The table lists the maximum gap near the Fermi level and outward shift of the neighbours of 8 arsenic vacancies in crystals that contain phosphorus, all calculated with PBE in GPAW 26.7.0.

| crystal | crystal structure | defect | max. gap near the Fermi level (eV) | mean outward shift of neighbours (Å) |
|---|---|---|---|---|
| Al2AsP | P-4m2 | As vacancy, cell of 31 atoms | 0.36 | −0.266 |
| Al5AsP4 | I-4 | As vacancy, cell of 39 atoms | 1.37 | −0.236 |
| Al3As2P | Imm2 | As vacancy, cell of 29 atoms | 0.76 | −0.230 |
| Ga2AsP | R3m | As vacancy, cell of 27 atoms | 0.96 | −0.227 |
| In2AsP | R3m | As vacancy, cell of 27 atoms | 0.74 | −0.223 |
| Al8As5P3 | Cm | As vacancy (site 1 of 5), cell of 31 atoms | 0.35 | −0.197 |
| Al4AsP3 | R3m | As vacancy, cell of 31 atoms | 0.78 | −0.166 |
| As4P3Br3 | – | As vacancy (next to 1 As and 4 Br), sheet, cell of 29 atoms | 0.45 | 0.015 |

The As vacancy in As4P3Br3 reaches the largest outward shift of the neighbours in the table (0.015 Å), while the As vacancy in Al2AsP has the smallest (−0.266 Å). In these data, the outward shift of the neighbours does not follow the maximum gap near the Fermi level in any clear way.